We calculate the density and mean nearest-neighbour distance of 7 crystals of space group C2/m that contain bromine with rev-vdW-DF2, using Quantum ESPRESSO, and collect the results in the table below. The column for mean atomic mass comes from the formula alone.

```
crystal     mean atomic mass (u)  density (g/cm³)  mean nearest-neighbour distance (Å)
SnPbBr4                   107.59             5.10                               3.0204
CdSnBr4                    91.79             4.81                               2.8458
TeBr                      103.75             5.19                               2.7720
InBr3                      88.63             4.66                               2.7128
GaInBr2Cl2                 69.21             4.24                               2.5938
NbBr4                      82.50             4.74                               2.5419
CuBr2                      74.45             5.01                               2.4216
```

SnPbBr4 shows the largest mean nearest-neighbour distance in the table, at 3.0204 Å, while CuBr2 has the smallest, at 2.4216 Å. As a rule, where the mean nearest-neighbour distance is larger, the mean atomic mass is higher too. The tendency does not hold for CdSnBr4 and TeBr. With 2.8458 Å against 2.7720 Å, CdSnBr4 has the larger mean nearest-neighbour distance, yet its mean atomic mass (91.79 u) is lower than that of TeBr (103.75 u).